Calculated volume per atom and maximum zone-centre phonon frequency without LO shift for crystals that contain tantalum

Below are volume per atom and maximum zone-centre phonon frequency without LO shift for 13 crystals that contain tantalum. The values come from PET-MAD-S 1.6 calculations run in UPET 0.3.1.

| crystal | structure | volume per atom (Å³) | max. phonon at Γ, no LO shift (cm⁻¹) |
|---|---|---|---|
| Ta3Si5Ge8 | Pmm2 | 22.11 | 397.92 |
| TaAl2W | P3m1 | 16.30 | 398.85 |
| Ta4CN | P31m | 13.53 | 688.39 |
| TiTa2NbN4 | R3m | 10.49 | 588.94 |
| HfTa2SnS4 | P-6m2 | 20.14 | 408.65 |
| TaSiGe2 | P3m1 | 22.62 | 404.54 |
| TaVSe5 | I4mm | 36.96 | 284.28 |
| TaVCN | P4/mmm | 9.98 | 598.61 |
| SrLi2Ta2S7 | I4/mmm | 20.08 | 403.09 |
| Zr3Ta5Si8 | Pm | 15.86 | 470.32 |
| TaNbGa6 | C2/m | 15.57 | 243.57 |
| Ti2Ta2VC5 | R-3m | 10.31 | 690.26 |
| K4TaGaCl12 | R-3m | 27.68 | 373.49 |

- Of all entries, Ti2Ta2VC5 shows the highest maximum zone-centre phonon frequency without LO shift (690.26 cm⁻¹) and TaNbGa6 the lowest (243.57 cm⁻¹).
- Crystals with a larger volume per atom mostly have a lower maximum zone-centre phonon frequency without LO shift.
- TaSiGe2 and TaNbGa6 go against this. TaSiGe2 has the larger volume per atom (22.62 Å³ against 15.57 Å³), yet its maximum zone-centre phonon frequency without LO shift is higher: 404.54 cm⁻¹ against 243.57 cm⁻¹.